For 9 crystals that contain tungsten, we calculated the minimum optical phonon frequency, formation energy, elastic constant C11 and elastic constant C12 with SevenNet-0 in SevenNet 0.13.0, and the results are listed in the table.

\begin{tabular}{lrrrrr}
\hline
crystal & structure & min. optical phonon at Γ (cm⁻¹) & formation energy (eV/atom) & C11 (GPa) & C12 (GPa) \\
\hline
TaCuW2 & P4mm & 77.74 & 0.0539 & 258.44 & 236 \\
TaW3C2 & P6\_3/mmc & -40.96 & 0.0066 & 237.81 & 204 \\
TaFe8W3 & P3m1 & 79.48 & -0.1786 & 355.41 & 183 \\
TiTaW2Mo4 & R-3m & 74.53 & -0.2499 & 307.45 & 217 \\
Nb2W2C3 & I4/mmm & -55.04 & -0.2767 & 556.15 & 238 \\
Co3W3Si2Ge & P-62m & 47.08 & -0.3007 & 299.19 & 210 \\
CrW2MoN4 & P-3m1 & -138.57 & -0.4030 & 547.05 & 375 \\
AlW2N3 & P-6m2 & -25.88 & -0.4294 & 445.47 & 295 \\
V2CrWN4 & P-3m1 & -91.85 & -0.7222 & 430.18 & 277 \\
\hline
\end{tabular}

- If we sort the table by formation energy, TaCuW2 comes out on top with 0.0539 eV/atom and V2CrWN4 at the bottom with -0.7222 eV/atom.
- As a rule, the crystals with a higher elastic constant C12 have a lower formation energy, though the rule is not strict.
- TaCuW2 and TaFe8W3 run against this: TaCuW2 has the higher elastic constant C12 (236 GPa against 183 GPa), yet its formation energy is higher (0.0539 eV/atom against -0.1786 eV/atom).
- Another pair that goes against the trend is CrW2MoN4 and V2CrWN4. The elastic constant C12 of CrW2MoN4 is higher, 375 GPa versus 277 GPa, but its formation energy of -0.4030 eV/atom is higher than the -0.7222 eV/atom of V2CrWN4.

Whenever the phonon table shows a negative frequency, keep in mind that it is really an imaginary one. Its presence means that this form of the structure is not stable.